We calculated mean nearest-neighbour distance and density for 12 crystals that contain caesium with LAK. VASP was used for all runs. The results are listed below.

```
crystal	structure	mean nearest-neighbour distance (Å)	density (g/cm³)
CsPbF3	R3c	2.505	5.93
CsBiF4	R-3m	2.436	5.81
CsMnBi	P4/nmm	3.286	5.66
CsCdH3	cubic perovskite	2.373	4.90
Cs3Bi	Fm-3m	4.118	4.69
Cs12Bi3Sb	Pm-3m	4.081	4.60
Cs2AgSbI6	Fm-3m	3.304	4.58
Cs6BiSb	P4/mmm	4.064	4.50
CsBr	CsCl type	3.746	4.37
Cs2AgBiCl6	Fm-3m	2.946	4.09
CsMgBr3	P6_3/mmc	2.906	4.01
Cs2NaYCl6	Fm-3m	2.873	3.21
```

No clear link between the density and the mean nearest-neighbour distance is seen here. Cs2AgSbI6 and Cs6BiSb are close in density (4.58 g/cm³, 4.50 g/cm³) but not in mean nearest-neighbour distance (3.304 Å, 4.064 Å).